## Computed values of volume per atom, density and band gap, crystals of space group P-43m

Listed below are the volume per atom, density and band gap of 6 crystals of space group P-43m, as calculated with PBEsol in Quantum ESPRESSO. Keep in mind that PBEsol usually gives band gaps smaller than the measured values.

```
crystal  volume per atom (Å³)  density (g/cm³)  band gap (eV)
Cu3AsS4                 17.85              4.6           0.00
Ga4BiP3                 22.64              5.3           0.00
SiSn7                   32.81              5.4           0.00
In4BiP3                 28.22              5.6           0.00
YGa3N4                  12.87              5.7           1.36
MgCd3O4                 15.05              5.9           0.38
```

MgCd3O4 has the highest density of all entries (5.9 g/cm³), while Cu3AsS4 has the lowest (4.6 g/cm³). Crystals with a larger band gap mostly have a higher density as well. This does not hold for YGa3N4 and MgCd3O4. The band gap of YGa3N4 is larger (1.36 eV against 0.38 eV), but its density of 5.7 g/cm³ is lower than the 5.9 g/cm³ of MgCd3O4.